## Calculated density of states near the Fermi level and work function of films that contain nickel

This brief records the density of states near the Fermi level and work function calculated for 9 films that contain nickel. All values came from LDA calculations run in CP2K. All structures were taken from prior relaxations with PBEsol.

| crystal | crystal structure | film | DOS within 0.2 eV of the Fermi level (states/eV per atom) | work function (eV) |
|---|---|---|---|---|
| Al3CoNi2(110) | P4/mmm | 8.0 Å | 0.651 | 4.89 |
| Ni2SbAs(11-20) | P-6m2 | 11.3 Å | 0.607 | 4.87 |
| TiNiS2(010) | Imm2 | 11.2 Å | 0.560 | 5.12 |
| CoNiSi4(10-10) | R-3m | 6.5 Å | 0.519 | 4.98 |
| Ni4BiAs3(100) | Imm2 | 5.5 Å | 0.490 | 4.73 |
| ZnNiSn2(10-10) | P-3m1 | 10.8 Å | 0.452 | 4.54 |
| Co2NiSi6(100) | I4/mmm | 5.6 Å | 0.432 | 4.95 |
| NiSi2(111) | fluorite | 18.7 Å | 0.314 | 4.62 |
| CoNi2Si6(10-10) | P-3m1 | 13.1 Å | 0.280 | 4.93 |

Across the entries, the density of states near the Fermi level and the work function varied without a clear pattern between them. Al3CoNi2(110) had the highest density of states near the Fermi level, at 0.651 states/eV per atom, and CoNi2Si6(10-10) the lowest, at 0.280 states/eV per atom.